Minimum direct gaps of crystals of two elements: calculated values

Using VASP 6.6.1 and evGW@r2SCAN, we determined the minimum direct gaps of 9 crystals of two elements. The table summarizes these results. The calculations were carried out on structures relaxed with r2SCAN+rVV10. Values of the mean atomic mass were taken from the formula of each crystal rather than from the calculations.

```
crystal   structure  minimum direct gap (eV)  mean atomic mass (u)
GeH4     P2_12_12_1                     10.1                  15.3
BN         P6_3/mmc                      7.2                  12.4
Se2C         rutile                      4.9                  56.7
Te2C         rutile                      3.1                  89.1
WS2        P6_3/mmc                      2.5                  82.7
WSe2       P6_3/mmc                      2.1                 113.9
MoO3           Cmcm                      1.9                  36.0
WTe2       P6_3/mmc                      1.4                 146.3
SnSe           Pnma                      1.4                  98.8
```

Crystals with a higher mean atomic mass mostly showed a smaller minimum direct gap. The comparison of Te2C with MoO3 ran counter to this: a mean atomic mass of 89.1 u against 36.0 u came with a minimum direct gap of 3.1 eV against 1.9 eV, so the minimum direct gap of Te2C was larger.

Along the series WS2 2.5 eV, WSe2 2.1 eV, WTe2 1.4 eV, in which one element was replaced by the next one down its group, the minimum direct gap fell at every step. The 3 crystals that contain tungsten had a mean minimum direct gap of 2.0 eV, compared with 4.8 eV for the others.